# Crystals that contain magnesium: band gaps

The table holds 11 crystals that contain magnesium. It lists their band gaps. GPAW was used to compute these with HSE06@PBE. The geometry of each crystal was first relaxed with r2SCAN. Unlike the other values, the mean atomic mass is not computed. It comes from the formula alone.

```json
[
  {"crystal": "MgF2", "structure": "rutile", "band gap (eV)": 9.457, "mean atomic mass (u)": 20.77},
  {"crystal": "K2MgCl4", "structure": "I4/mmm", "band gap (eV)": 6.298, "mean atomic mass (u)": 34.90},
  {"crystal": "MgSnSeC", "structure": "Pmm2", "band gap (eV)": 1.037, "mean atomic mass (u)": 58.50},
  {"crystal": "Mg6TeSe3S2", "structure": "Pm", "band gap (eV)": 2.616, "mean atomic mass (u)": 47.87},
  {"crystal": "K2MgC2O6", "structure": "R-3m", "band gap (eV)": 6.239, "mean atomic mass (u)": 20.23},
  {"crystal": "CsKMgSe2", "structure": "P-4m2", "band gap (eV)": 2.387, "mean atomic mass (u)": 70.85},
  {"crystal": "MgPbSe2", "structure": "P6_3mc", "band gap (eV)": 1.851, "mean atomic mass (u)": 97.36},
  {"crystal": "Mg2SiO4", "structure": "Pnma", "band gap (eV)": 6.736, "mean atomic mass (u)": 20.10},
  {"crystal": "Mg3WO6", "structure": "P2_1/c", "band gap (eV)": 4.992, "mean atomic mass (u)": 35.27},
  {"crystal": "MgZn2SnO4", "structure": "C2/m", "band gap (eV)": 1.714, "mean atomic mass (u)": 42.22},
  {"crystal": "Mg6ZnCdO8", "structure": "P2/m", "band gap (eV)": 4.389, "mean atomic mass (u)": 28.23}
]
```

Crystals with a larger band gap mostly have a lower mean atomic mass. This is a tendency, not a strict rule. An exception: CsKMgSe2 has a band gap of 2.387 eV, above the 1.714 eV of MgZn2SnO4. Its mean atomic mass, 70.85 u, is higher than the 42.22 u of MgZn2SnO4. MgPbSe2 and MgSnSeC likewise go against the tendency. The band gap of MgPbSe2 (1.851 eV) is larger than that of MgSnSeC (1.037 eV). Even so, the mean atomic mass of MgPbSe2 (97.36 u) is higher than that of MgSnSeC (58.50 u). The 4 crystals that contain selenium have a mean band gap of 1.973 eV. The remaining crystals average 5.689 eV. The largest band gap belongs to MgF2, with 9.457 eV. The smallest belongs to MgSnSeC, with 1.037 eV.